Calculated outward shift of the neighbours, maximum shift of a host atom and defect formation energy for point defects in crystals that contain tin

None of the values in this table are measured. The outward shift of the neighbours, maximum shift of a host atom and defect formation energy of these 11 point defects in crystals that contain tin come from PBE+D3(BJ) calculations carried out in VASP 6.6.1.

```
crystal    crystal structure                                                                defect  mean outward shift of neighbours (Å)  max. shift of a host atom (Å)  defect formation energy (eV)
Sn4SeS7                   Pm                      Se-on-S antisite (site 7 of 7), cell of 24 atoms                                  0.02                           0.03                          0.27
GeSnSe4                P-3m1                           Se vacancy (next to 3 Sn), cell of 23 atoms                                 −0.01                           0.53                          1.25
PtSnSe4                P-3m1                    Sn-on-Se antisite (next to 3 Sn), cell of 24 atoms                                  0.03                           0.09                          0.99
NbSnSeS3                P3m1                             S vacancy (site 1 of 3), cell of 23 atoms                                 −0.03                           0.69                          1.79
TiSnSe4                P-3m1                                   Sn-on-Ti antisite, cell of 24 atoms                                  0.12                           0.13                          2.45
Mo3SnS8                P-6m2                      S-on-Mo antisite (site 2 of 2), cell of 36 atoms                                  0.07                           0.11                          5.17
Sn2SeS3                 P3m1                             S vacancy (site 1 of 3), cell of 23 atoms                                  0.02                           0.67                          1.82
GeSnSe3S                P3m1                                   Sn-on-Ge antisite, cell of 24 atoms                                  0.09                           0.09                         −0.59
ZrSnSe4                 P2/m                                          Sn vacancy, cell of 23 atoms                                 −0.31                           0.79                          3.13
HfPtSnSe6               P3m1                                          Sn vacancy, cell of 35 atoms                                 −0.06                           0.24                          3.70
SnSe2              CdI2 type  Sn vacancy, −1% biaxial strain in the (0001) plane, cell of 26 atoms                                 −0.11                           1.07                          1.75
```

Compare maximum shift of a host atom and outward shift of the neighbours and you find that the larger the maximum shift of a host atom, the smaller the outward shift of the neighbours, in most but not all cases. The Sn-on-Ti antisite in TiSnSe4 and the Se-on-S antisite in Sn4SeS7 run against this: the Sn-on-Ti antisite in TiSnSe4 has the larger maximum shift of a host atom (0.13 Å against 0.03 Å), yet its outward shift of the neighbours is larger (0.12 Å against 0.02 Å). The largest maximum shift of a host atom in the table belongs to the Sn vacancy in SnSe2, at 1.07 Å, and the smallest to the Se-on-S antisite in Sn4SeS7, at 0.03 Å. The defect energies assume neutral defects and atoms exchanged with the pure elements.